### Table of electron affinity, ionisation energy and minimum direct gap for films that contain boron

The table below lists the electron affinity, ionisation energy and minimum direct gap of 11 films that contain boron, all calculated with HSE06@PBE in GPAW 26.7.0. For the crystal structures, a relaxation with another method, r2SCAN, was done first.

\begin{tabular}{lrrrrr}
\hline
crystal & crystal structure & film & electron affinity (eV) & ionisation energy (eV) & minimum direct gap (eV) \\
\hline
RbBSe3(001) & P2\_1/c & 11.9 Å & 2.8 & 5.3 & 2.5 \\
AlB3P2N2(010) & Cm & 7.6 Å & 3.7 & 5.3 & 1.9 \\
TlBS3(010) & P2\_1/c & 5.9 Å & 2.2 & 5.3 & 3.4 \\
BAs(110) & zinc blende & 15.2 Å & 4.4 & 5.4 & 2.3 \\
BP(10-10) & wurtzite & 8.3 Å & 4.1 & 5.6 & 2.6 \\
AlBN2(11-20) & R3m & 4.3 Å & 3.3 & 5.7 & 2.5 \\
AlBPN(11-20) & P3m1 & 6.3 Å & 3.0 & 5.8 & 2.8 \\
GaBP2(11-20) & R3m & 7.1 Å & 4.3 & 5.8 & 1.8 \\
Al2GaB3N6(10-10) & P31m & 12.8 Å & 2.1 & 5.8 & 3.7 \\
Al2In2BP5(010) & Cm & 7.7 Å & 3.9 & 5.9 & 2.1 \\
BSbO4(100) & I-4 & 4.8 Å & 2.1 & 7.5 & 5.4 \\
\hline
\end{tabular}

- Of the crystals in the table, BSbO4(100) has the largest minimum direct gap (5.4 eV) and GaBP2(11-20) the smallest minimum direct gap (1.8 eV).
- The minimum direct gap and the electron affinity mostly move in opposite directions here, with a larger minimum direct gap usually meaning a smaller electron affinity.
- The tendency does not hold for BAs(110) and AlB3P2N2(010). Although BAs(110) has a larger minimum direct gap (2.3 eV against 1.9 eV), its electron affinity (4.4 eV) is larger than that of AlB3P2N2(010) (3.7 eV).
- Averaged over the 5 crystals that contain phosphorus, the minimum direct gap is 2.2 eV. For the remaining crystals the mean is 3.3 eV.